Calculated maximum atomic spin moment and volume per atom of crystals that contain oxygen

Listed below are 13 crystals that contain oxygen and their maximum atomic spin moment and volume per atom, each computed in the unnamed code with PBE.

| crystal | structure | max. spin moment of an atom (μB) | volume per atom (Å³) |
|---|---|---|---|
| NiSb2O4 | P4_2/mbc | 1.6 | 15.6 |
| NiAgO2 | R-3m | 0.7 | 11.7 |
| MnAgO2 | P6_3/mmc | 3.3 | 12.7 |
| HfZnCu2O4 | P-3m1 | 0.1 | 13.1 |
| TiMn2SnO6 | R3 | 4.0 | 11.7 |
| Co3NiO6 | R3 | 0.8 | 8.8 |
| Y4TiNi3O12 | P-1 | 1.4 | 11.1 |
| Nd2Hf2O7 | Fd-3m | 2.9 | 13.9 |
| CsYCr2O6 | P4/mmm | 1.6 | 11.7 |
| BaCaRuO4 | I4mm | 0.5 | 14.1 |
| FeSbO3 | R3c | 3.5 | 13.4 |
| HfTi2MoO8 | Cmm2 | 0.9 | 11.4 |
| SrZrFe2O6 | P4/mmm | 2.2 | 10.7 |

The volumes per atom and maximum atomic spin moments in the table show no consistent connection. A comparison of Nd2Hf2O7 and BaCaRuO4 shows that a similar volume per atom (13.9 Å³, 14.1 Å³) does not imply a similar maximum atomic spin moment (2.9 μB, 0.5 μB).